This exercise uses 12 films with (11-20) faces that contain sulfur. Their band gap, surface energy and ionisation energy come from calculations with LDA in Quantum ESPRESSO.

\begin{tabular}{lrrrrr}
\hline
crystal & crystal structure & film & band gap (eV) & surface energy (J/m²) & ionisation energy (eV) \\
\hline
Hg3TeS2(11-20) & P3m1 & 8.5 Å & 0.6 & 0.217 & 5.4 \\
CdHgSeS(11-20) & P3m1 & 8.4 Å & 1.2 & 0.338 & 5.9 \\
Cd5Te4S(11-20) & R3m & 6.7 Å & 1.4 & 0.356 & 5.5 \\
Zr2HfS6(11-20) & P-3m1 & 7.0 Å & 0.7 & 0.508 & 5.7 \\
MgSnSeS(11-20) & R3m & 7.8 Å & 1.2 & 0.520 & 4.9 \\
MgZn3CdS5(11-20) & R3m & 7.7 Å & 2.4 & 0.570 & 6.3 \\
Zn5Se2S3(11-20) & R3m & 5.7 Å & 2.3 & 0.593 & 6.1 \\
NaAlSeS(11-20) & R3m & 16.2 Å & 1.8 & 0.594 & 5.1 \\
Mg4Se3S(11-20) & R3m & 6.2 Å & 2.6 & 0.628 & 6.1 \\
MgZn4S5(11-20) & R3m & 7.6 Å & 2.5 & 0.642 & 6.2 \\
ZnS(11-20) & R3m & 5.6 Å & 2.6 & 0.661 & 6.3 \\
VTl2CS(11-20) & P-6m2 & 3.4 Å & 0.2 & 0.820 & 3.8 \\
\hline
\end{tabular}

There is a trend. A higher ionisation energy tends to go with a larger band gap. Zr2HfS6(11-20) has a higher ionisation energy than NaAlSeS(11-20) (5.7 eV against 5.1 eV). Yet its band gap is smaller: 0.7 eV against 1.8 eV. Take the 4 crystals that contain zinc. Their band gap is 2.5 eV on average. The remaining crystals average 1.2 eV.